## Density and lattice parameter a across crystals of space group C222

This entry records density and lattice parameter a for 7 crystals of space group C222. None of the values are measured: each comes from a PET-OMAD-S+D3(BJ) calculation in UPET.

\begin{tabular}{lrr}
\hline
crystal & density (g/cm³) & a (Å) \\
\hline
TiSi2O6 & 2.37 & 5.137 \\
Si2GeO6 & 2.86 & 5.127 \\
Si2SnO6 & 3.12 & 5.207 \\
HfSi2O6 & 3.64 & 5.161 \\
Al2Ga4P3N3 & 4.42 & 4.954 \\
WMo2Si6 & 7.83 & 4.526 \\
W2MoSi6 & 9.06 & 4.525 \\
\hline
\end{tabular}

Where the lattice parameter a is larger, the density is mostly lower, though not in every case. It does not hold for Si2SnO6 against TiSi2O6: lattice parameter a 5.207 Å against 5.137 Å, but density 3.12 g/cm³ against 2.37 g/cm³, so the density of Si2SnO6 is higher. HfSi2O6 and Si2GeO6 also break the pattern. Although HfSi2O6 has a larger lattice parameter a than Si2GeO6 (5.161 Å and 5.127 Å respectively), its density is higher: 3.64 g/cm³, compared with 2.86 g/cm³.